**Calculated maximum atomic spin moment and change in volume per atom for point defects in crystals that contain nitrogen**

In this section we compare 11 point defects in crystals that contain nitrogen. With r2SCAN in VASP, we calculate their maximum atomic spin moment and change in volume per atom, which the table lists.

| crystal | crystal structure | defect | max. spin moment of an atom (μB) | change in volume (%) |
|---|---|---|---|---|
| Al3InN4 | P-43m | Fe-doped, cell of 32 atoms | 3.86 | -1.9 |
| MgMnMo2N4 | P-3m1 | 25% C | 3.63 | -1.3 |
| Mg3BN3 | P6_3/mmc | Fe-doped, cell of 42 atoms | 3.42 | -0.3 |
| ScAlN2 | P3m1 | C-doped, cell of 36 atoms | 0.38 | 0.8 |
| Ti2N2O | Cc | 8.33% C | 0.32 | 0.8 |
| SiGe5N8 | Pm | C-doped, cell of 28 atoms | 0.41 | 1.3 |
| SiGeN2O | Cc | 16.7% Ga | 0.15 | 2.8 |
| Si2GeN4 | Pm | Sb-doped, cell of 28 atoms | 0.21 | 3.0 |
| NaNO3 | R-3c | 12.5% Ge | 0.23 | 3.6 |
| AlBN2 | P3m1 | Ge-doped, cell of 36 atoms | 0.19 | 4.0 |
| Si3Ge3N8 | C2 | In-doped, cell of 28 atoms | 0.46 | 4.9 |

Of all the crystals here, In-doped Si3Ge3N8 shows the largest change in volume per atom, at 4.9 %, while Fe-doped Al3InN4 shows the smallest change in volume per atom, at -1.9 %. The change in volume per atom and the maximum atomic spin moment mostly move in opposite directions: a larger change in volume per atom usually comes with a smaller maximum atomic spin moment.

The trend breaks for In-doped Si3Ge3N8 and SiGeN2O with 16.7% Ga. Although the change in volume per atom of In-doped Si3Ge3N8 is larger (4.9 %, compared with 2.8 % for SiGeN2O with 16.7% Ga), the maximum atomic spin moment of In-doped Si3Ge3N8 is larger (0.46 μB, compared with 0.15 μB). For the change in volume per atom, we find a mean of 3.0 % among the 4 crystals that contain germanium and a mean of 0.8 % among the others.